The minimum direct gaps shown here for 8 crystals of space group P-3m1 were not measured but calculated, with PBE as implemented in CP2K 2026.2. The crystal structures had been relaxed beforehand with PBE+D3(BJ). The mean atomic mass given in the table was not a result of the calculations but followed directly from the chemical formula.

```
crystal	mean atomic mass (u)	minimum direct gap (eV)
W2Te3Se	138.2	0.62
TiSb2H2O6	35.4	2.34
ZrTiO4	33.8	2.40
ZrSnS4	56.4	1.48
MoTeSe	100.8	1.29
WTeSe	130.1	1.38
W2Se3S	106.1	0.94
ZrHf4Se10	106.3	1.12
```

- A tendency was apparent for the minimum direct gap to be smaller in crystals whose mean atomic mass was higher.
- An exception to this tendency was WTeSe: its mean atomic mass was higher than that of W2Se3S (130.1 u against 106.1 u), yet its minimum direct gap was larger (1.38 eV against 0.94 eV).
- Among these crystals, W2Te3Se had the smallest minimum direct gap (0.62 eV) and ZrTiO4 the largest (2.40 eV).